**Crystals of space group P-3: elastic constant C13, lattice parameter c and density**

The table below lists elastic constant C13, lattice parameter c and density for 8 crystals of space group P-3, calculated with PBE in VASP.

| crystal | C13 (GPa) | c (Å) | density (g/cm³) |
|---|---|---|---|
| HfTl2As2S6 | 14.08 | 7.471 | 5.26 |
| CaLi2MgP2O8 | 53.85 | 6.876 | 2.98 |
| TiTl2As2S6 | 12.83 | 7.416 | 4.74 |
| BaNa2MgN2O8 | 38.73 | 7.397 | 3.67 |
| Tl2SnAs2S6 | 10.02 | 7.499 | 4.86 |
| Li2MgPbP2O8 | 54.14 | 7.046 | 4.64 |
| SrLi2MgP2O8 | 51.60 | 6.998 | 3.40 |
| Ag2SnAs2S6 | 2.40 | 7.403 | 4.17 |

The table shows a tendency for elastic constant C13 to be lower where lattice parameter c is larger. Compare HfTl2As2S6 and Ag2SnAs2S6: HfTl2As2S6 has the larger lattice parameter c (7.471 Å, 7.403 Å), yet its elastic constant C13 of 14.08 GPa is higher than that of Ag2SnAs2S6, 2.40 GPa.

Some of these crystals exist only on paper. Calculations of this kind cannot show whether all of them can be made.